Values of density of states near the Fermi level, density and lattice parameter a for crystals of the NiAs type

We calculated the density of states near the Fermi level, density and lattice parameter a of 7 crystals of the NiAs type with RPBE, using GPAW, and collected the results in this table. Unlike the other columns, the mean atomic mass is simply worked out from each formula.

```
crystal  DOS within 0.2 eV of the Fermi level (states/eV per atom)  density (g/cm³)  mean atomic mass (u)   a (Å)
PtBi                                                          0.51           13.929                202.03  4.4520
PtPb                                                          0.53           14.163                201.14  4.4133
PtSb                                                          0.50           12.073                158.42  4.2398
PtSn                                                          0.40           12.259                156.90  4.2075
IrSn                                                          0.42           12.793                155.47  4.0513
InP                                                           0.37            5.481                 72.90  3.9145
ZrN                                                           0.28            7.145                 52.62  3.2016
```

Here the ranking by mean atomic mass matches the ranking by lattice parameter a all the way through. The largest lattice parameter a in the table belongs to PtBi, at 4.4520 Å, and the smallest lattice parameter a belongs to ZrN, at 3.2016 Å.

As usual with RPBE, the volumes are likely slightly larger than measured and the densities slightly lower.